Table of ionisation energy and minimum direct gap for films that contain oxygen

For each of 13 films that contain oxygen the table gives ionisation energy and minimum direct gap from HSEsol calculations run in VASP 6.6.1. Relaxation of the structures had been done earlier, with PBEsol.

| crystal | crystal structure | film | ionisation energy (eV) | minimum direct gap (eV) |
|---|---|---|---|---|
| SnO2(100) | rutile | 7.1 Å | 9.1 | 3.31 |
| TiO2(100) | C2/m | 11.7 Å | 8.6 | 4.58 |
| LaNbSi2O8(100) | I-4m2 | 6.9 Å | 8.4 | 4.14 |
| HfTiO4(010) | P2_12_12 | 10.2 Å | 7.9 | 4.47 |
| WO3(11-20) | P6/mmm | 8.6 Å | 7.9 | 1.79 |
| CdO(11-20) | wurtzite | 5.4 Å | 6.7 | 2.08 |
| MgGeO3(0001) | R-3 | 4.6 Å | 6.3 | 4.93 |
| CuAgO(100) | P4_322 | 8.8 Å | 6.2 | 0.67 |
| Sc2BiBrO4(101) | – | 7 Å, O at the surface | 6.1 | 4.20 |
| Cu2O(111) | Pn-3m | 9.8 Å | 5.8 | 1.92 |
| ScInCu2O4(010) | C2/m | 6.5 Å | 5.4 | 2.12 |
| Li2O(311) | – | 14 Å, Li at the surface | 5.1 | 4.21 |
| ScInSO(11-20) | – | 7 Å, O at the surface | 4.8 | 2.10 |

No consistent trend links minimum direct gap and ionisation energy in these data. Averaged over the 3 crystals that contain copper, the minimum direct gap is 1.57 eV, against 3.58 eV for the rest. The largest minimum direct gap belongs to MgGeO3(0001), at 4.93 eV, and the smallest minimum direct gap to CuAgO(100), at 0.67 eV. For CdO(11-20), the minimum direct gap is 2.08 eV and the ionisation energy is 6.7 eV. For ScInSO(11-20), they are 2.10 eV and 4.8 eV. The minimum direct gaps nearly agree, while the ionisation energies do not.